Films with (100) faces that contain oxygen: electron affinity, ionisation energy and minimum direct gap

The electron affinity, ionisation energy and minimum direct gap in this table were calculated for 6 films with (100) faces that contain oxygen with SCAN. The calculations were run in VASP. The crystal structures had been relaxed with r2SCAN before these calculations.

```
crystal         crystal structure    film  electron affinity (eV)  ionisation energy (eV)  minimum direct gap (eV)
ZrSiGe2O8(100)               Cmmm   9.3 Å                   5.777                     7.2                     1.41
ZrHfTi2O8(100)               Imm2  10.1 Å                   5.410                     7.4                     2.03
LiGaO2(100)                Pna2_1   8.1 Å                   3.591                     5.9                     2.37
SiGeO4(100)                  Cmmm  15.2 Å                   4.908                     8.4                     3.46
K2HBrO(100)                P2_1/m   6.3 Å                   0.766                     4.7                     3.94
HfO2(100)                  Pca2_1   7.8 Å                   2.943                     7.5                     4.54
```

The minimum direct gap is largest for HfO2(100) and smallest for ZrSiGe2O8(100), with values of 4.54 eV and 1.41 eV. Where the minimum direct gap is larger, the electron affinity is mostly smaller. Not every pair follows the pattern. For SiGeO4(100) and LiGaO2(100), the minimum direct gaps are 3.46 eV and 2.37 eV, so SiGeO4(100) has the larger minimum direct gap, yet the electron affinities are 4.908 eV and 3.591 eV, and the electron affinity of SiGeO4(100) is the larger one.